For each of 12 point defects in crystals that contain yttrium, the table gives maximum gap near the Fermi level and maximum atomic spin moment. These are r2SCAN results obtained with the unnamed code. Structures: relaxed with PBE prior to these calculations.

```
crystal      crystal structure                                      defect  max. gap near the Fermi level (eV)  max. spin moment of an atom (μB)
YGa9In2N12                  P1  Ga vacancy (site 4 of 9), cell of 23 atoms                               0.516                              0.60
YSc2Al3N6                   Cm  Al vacancy (6-fold site), cell of 23 atoms                               0.943                              0.25
Y2Sc3InN6                   Pm   N vacancy (site 6 of 6), cell of 35 atoms                               0.981                              0.07
Y2AlGa2InN6                 P1   Y vacancy (site 1 of 2), cell of 35 atoms                               1.204                              0.61
Y2P3H6F3                  P321                 F vacancy, cell of 41 atoms                               1.745                              0.06
YGaIn2O6                    R3  In vacancy (site 1 of 2), cell of 39 atoms                               1.833                              0.56
Y2Al2GaInN6                 P1   N vacancy (site 1 of 6), cell of 35 atoms                               1.838                              0.07
YAlGaN3                     Cm                  Zn-doped, cell of 36 atoms                               2.629                              0.27
YTaO4                     P2_1                 Y vacancy, cell of 23 atoms                               2.677                              0.41
LaYAl2O6                   R32                  Sn-doped, cell of 40 atoms                               3.309                              0.14
Y2O3                      C2/m   Y vacancy (site 2 of 3), cell of 29 atoms                               3.843                              0.73
LaYTa2O8                    C2                  Zr-doped, cell of 48 atoms                               4.080                              0.34
```

In this table, maximum gap near the Fermi level does not follow maximum atomic spin moment in any clear way. Maximum atomic spin moment ranges from 0.06 μB for the F vacancy in Y2P3H6F3 to 0.73 μB for the Y vacancy in Y2O3.